# Crystals of space group P3m1: computed band gap, lattice parameter a and density

For 11 crystals of space group P3m1, the band gap, lattice parameter a and density were calculated with RPBE+D3 using GPAW. The values are given below. The column with the mean atomic mass is derived from the formula, not from the calculated results.

| crystal | band gap (eV) | mean atomic mass (u) | a (Å) | density (g/cm³) |
|---|---|---|---|---|
| GePbP2 | 0.26 | 85.4 | 3.8600 | 5.033 |
| Be2BiCl | 0.00 | 65.6 | 4.2668 | 5.178 |
| AlGa2InAs2N2 | 0.00 | 57.4 | 3.6671 | 5.211 |
| Ga4TeSe3 | 0.48 | 80.4 | 3.9112 | 4.953 |
| Al2PN | 0.00 | 24.7 | 3.4790 | 2.710 |
| SnPbP2 | 0.66 | 97.0 | 4.0656 | 5.046 |
| Ga4TeSe2S | 0.68 | 74.6 | 3.8719 | 4.745 |
| AlGa2BAs2N2 | 0.00 | 44.4 | 3.4446 | 4.926 |
| SiPbP2 | 0.35 | 74.3 | 3.7656 | 4.644 |
| Si2SnC3 | 0.54 | 35.2 | 3.2554 | 4.581 |
| AlGa2SbAs2N2 | 0.00 | 58.3 | 3.3424 | 5.387 |

Lattice parameter a and mean atomic mass follow each other loosely: the crystals with a larger lattice parameter a are mostly those with a higher mean atomic mass. Exceptions exist, such as Be2BiCl compared with GePbP2. The lattice parameter a of Be2BiCl (4.2668 Å) is larger than that of GePbP2 (3.8600 Å), but its mean atomic mass (65.6 u) is lower than 85.4 u.

Likewise, for Al2PN and AlGa2SbAs2N2 the lattice parameter a is larger for Al2PN (3.4790 Å against 3.3424 Å), while the mean atomic mass of Al2PN is lower (24.7 u against 58.3 u). When only the 4 crystals that contain aluminium are considered, the mean lattice parameter a is 3.4833 Å. The rest average 3.8566 Å. Calculations of this type do not establish that the crystals can be made, and a number of them exist only on paper.